### Mean nearest-neighbour distance and density of states near the Fermi level for crystals that contain sulfur

Here we look at 10 crystals that contain sulfur. Their mean nearest-neighbour distance and density of states near the Fermi level were calculated with PBE+D3(BJ), using VASP, and are collected in the table. Unlike the other columns, the mean atomic mass comes straight from the formula and not from the calculations.

```
crystal,structure,mean nearest-neighbour distance (Å),mean atomic mass (u),DOS within 0.2 eV of the Fermi level (states/eV per atom)
CuC2S2N2,P-1,1.41,25.67,0.2
TiSeS,P2_1/m,2.45,52.97,0.2
ZnAg2SiS4,P-3m1,2.35,54.68,0.4
Hf2VS6,C2/m,2.45,66.70,0.5
TaNbS4,Cm,2.46,67.02,0.8
MoSnTeS3,P3m1,2.61,73.07,0.4
HfWS4,R3m,2.47,81.76,0.2
Re2SeS3,R3m,2.41,91.26,0.8
GaSbTe2S,R3m,2.77,95.75,0.4
Pt3Se5S,P3m1,2.50,112.46,0.2
```

Looking down the mean nearest-neighbour distance column, the largest value belongs to GaSbTe2S (2.77 Å) and the smallest to CuC2S2N2 (1.41 Å). Crystals with a larger mean nearest-neighbour distance mostly have a higher mean atomic mass as well.

Not every pair follows this. Although TaNbS4 has a larger mean nearest-neighbour distance than Re2SeS3 (2.46 Å against 2.41 Å), its mean atomic mass is lower (67.02 u against 91.26 u). Look at TiSeS (mean nearest-neighbour distance 2.45 Å, mean atomic mass 52.97 u) and Re2SeS3 (mean nearest-neighbour distance 2.41 Å, mean atomic mass 91.26 u): close in the one, clearly apart in the other.